# Band gaps of crystals that contain oxygen, calculated values

I computed the band gaps for 10 crystals that contain oxygen with LAK, using VASP 6.6.1, and collect the results in the following table. All structures were first relaxed with PBEsol, and I used them as they were. Unlike the other columns, the mean atomic mass comes from the formula and not from any calculation.

```
crystal    structure  mean atomic mass (u)  band gap (eV)
W2MoS6O3        Cmmm                  58.7           0.00
TaAlGe2O6     P4/mmm                  44.9           1.80
HfWO4           P2_1                  71.1           0.00
Sr2Ir3O8        R-3m                  67.7           0.00
Sr2ZrHfO6       I4/m                  54.1           4.64
Ca2TaGaO6       I4/m                  42.7           5.12
TiSiO4         F-43m                  23.3           4.78
Ca2ZrHfO6      Fm-3m                  44.6           4.27
VZn2AsO7        C2/m                  33.5           2.89
ZrHfSn2O6     P4/mmm                  60.3           2.33
```

Crystals with a higher mean atomic mass mostly have a smaller band gap. One counterexample is Sr2ZrHfO6 compared with VZn2AsO7. Its mean atomic mass is higher (54.1 u versus 33.5 u), while its band gap is larger (4.64 eV versus 2.89 eV). Nearly the same mean atomic mass does not mean the same band gap here: TaAlGe2O6 has 44.9 u and 1.80 eV, Ca2ZrHfO6 has 44.6 u and 4.27 eV.